## Density, Debye temperature and shear modulus of crystals of three elements

Calculated density, Debye temperature and shear modulus of 13 crystals of three elements (r2SCAN, the unnamed code). Mean atomic masses follow from the formulas, not from the calculations.

| crystal | structure | mean atomic mass (u) | density (g/cm³) | elastic Debye temperature (K) | shear modulus (GPa) |
|---|---|---|---|---|---|
| ScAlN2 | P-4m2 | 25 | 3.36 | 635 | 64.86 |
| Ga3AlAs4 | P-4m2 | 67 | 4.88 | 361 | 47.01 |
| Al2HgTe4 | P-42m | 109 | 5.52 | 183 | 17.29 |
| SrCeO3 | P3m1 | 55 | 5.97 | 318 | 33.21 |
| Al5RhMo2 | P4/mmm | 54 | 6.02 | 468 | 71.84 |
| GeSn4C3 | P-43m | 73 | 6.41 | 389 | 63.58 |
| ZrTiAg | P4/nmm | 82 | 7.15 | 305 | 42.65 |
| Hg2TeS | P-4m2 | 140 | 7.61 | 113 | 8.30 |
| TaGaO4 | I4_1/amd | 52 | 7.90 | 494 | 85.28 |
| VNi4Mo | Pmmm | 64 | 9.12 | 482 | 97.31 |
| TaSeN | P4/nmm | 91 | 10.88 | 343 | 66.09 |
| AlCo2W | P4/mmm | 82 | 11.38 | 531 | 154.33 |
| AgIrW2 | Pmm2 | 167 | 18.03 | 349 | 122.68 |

Where the shear modulus is higher, the Debye temperature is mostly higher as well. Compared with ScAlN2, AgIrW2 has the higher shear modulus (122.68 GPa against 64.86 GPa), yet its Debye temperature of 349 K is lower than the 635 K of ScAlN2.

Although ScAlN2 and TaSeN have almost equal shear modulus (64.86 GPa, 66.09 GPa), the Debye temperature is 635 K for ScAlN2 and 343 K for TaSeN. AlCo2W has the highest shear modulus (154.33 GPa), Hg2TeS the lowest shear modulus (8.30 GPa).